In the following table I have gathered the density and mean nearest-neighbour distance of 14 crystals with the half-Heusler structure, which were obtained from PET-OMAD-S calculations carried out in UPET. While the other values come from the calculations, the mean atomic mass is fixed by the formula of each crystal.

| crystal | density (g/cm³) | mean atomic mass (u) | mean nearest-neighbour distance (Å) |
|---|---|---|---|
| TiNiSb | 7.49 | 76 | 2.542 |
| InCuGe | 7.12 | 84 | 2.669 |
| NbNiSi | 6.75 | 60 | 2.431 |
| GaCdPt | 10.75 | 126 | 2.665 |
| NaLiS | 1.77 | 21 | 2.663 |
| LiInSi | 4.16 | 50 | 2.687 |
| InNiSb | 8.23 | 98 | 2.685 |
| CsNaSe | 3.36 | 78 | 3.354 |
| KNaSe | 2.46 | 47 | 3.137 |
| CdAuSb | 10.18 | 144 | 2.838 |
| HfNiGe | 10.59 | 103 | 2.508 |
| YGaPb | 7.54 | 122 | 2.968 |
| LiAlC | 2.60 | 15 | 2.120 |
| MgInGe | 4.88 | 71 | 2.860 |

Crystals with a higher mean atomic mass tend to have a higher density as well, although this is a general tendency and not a strict rule. When CsNaSe and NbNiSi are compared, the tendency is reversed: CsNaSe has the higher mean atomic mass, 78 u against 60 u, yet its density is lower, 3.36 g/cm³ against 6.75 g/cm³.

Density is the mean atomic mass divided by the volume per atom, so heavier atoms can be offset by a larger volume. This is what happens for CsNaSe: its volume per atom is 38.7 Å³, compared with 14.7 Å³ for NbNiSi, which makes it the less dense of the two even though its atoms are heavier. The two ends of the range of density are GaCdPt, with the highest density of 10.75 g/cm³, and NaLiS, with the lowest density of 1.77 g/cm³. A mean density of 2.53 g/cm³ is found for the 3 crystals that contain sodium, against 7.30 g/cm³ for all the others.